Worked example with crystals of space group Pnnm that contain oxygen and their band gaps

We calculated the band gaps for 10 crystals of space group Pnnm that contain oxygen and collected the results in the table below. The method was PBE, and the program was the unnamed code. The column with the mean atomic mass was taken from the formulas, not from the calculations.

\begin{tabular}{lrr}
\hline
crystal & mean atomic mass (u) & band gap (eV) \\
\hline
Hg2O & 139 & 0.14 \\
Hf2O & 124 & 0.00 \\
PbO2 & 80 & 0.11 \\
Nb2O & 67 & 0.00 \\
SnO2 & 50 & 0.67 \\
AgO2 & 47 & 0.00 \\
V2O & 39 & 0.00 \\
SbO4 & 37 & 0.00 \\
MnO2 & 29 & 0.13 \\
Al2O3 & 20 & 3.52 \\
\hline
\end{tabular}

We looked for a trend between the band gap and the mean atomic mass and did not find one in this table.